### Table of minimum direct gaps for crystals that contain silicon

For 10 crystals that contain silicon, the table gives the minimum direct gaps. The values come from calculations with r2SCAN, carried out in VASP. The structures used here come from an earlier relaxation with PBE. No calculation enters the mean atomic mass. It is derived from the formula of each crystal.

| crystal | structure | minimum direct gap (eV) | mean atomic mass (u) |
|---|---|---|---|
| Si3N4 | I-43d | 4.8 | 20.0 |
| ZrSiO4 | P-6m2 | 5.4 | 30.6 |
| SiGe7 | P3m1 | 0.2 | 67.1 |
| ZrSiO4 | F222 | 5.4 | 30.6 |
| Si3Ge | Fmm2 | 0.6 | 39.2 |
| Sr2Si2GeO8 | P4bm | 4.0 | 33.2 |
| SiGe7 | Amm2 | 0.4 | 67.1 |
| ZrSiSn2O8 | C2/m | 2.8 | 40.4 |
| Si2GeN4 | Cc | 3.8 | 26.4 |
| SnSiO4 | P2 | 3.2 | 35.1 |

The minimum direct gap and the mean atomic mass broadly run in opposite directions. ZrSiO4 (P-6m2) and Si3N4 form an exception. The minimum direct gap of ZrSiO4 (P-6m2) (5.4 eV) is larger than that of Si3N4 (4.8 eV). Even so, the mean atomic mass of ZrSiO4 (P-6m2) (30.6 u) is higher than that of Si3N4 (20.0 u). For the 5 crystals that contain germanium, the mean minimum direct gap is 1.8 eV. It is 4.3 eV for all other crystals.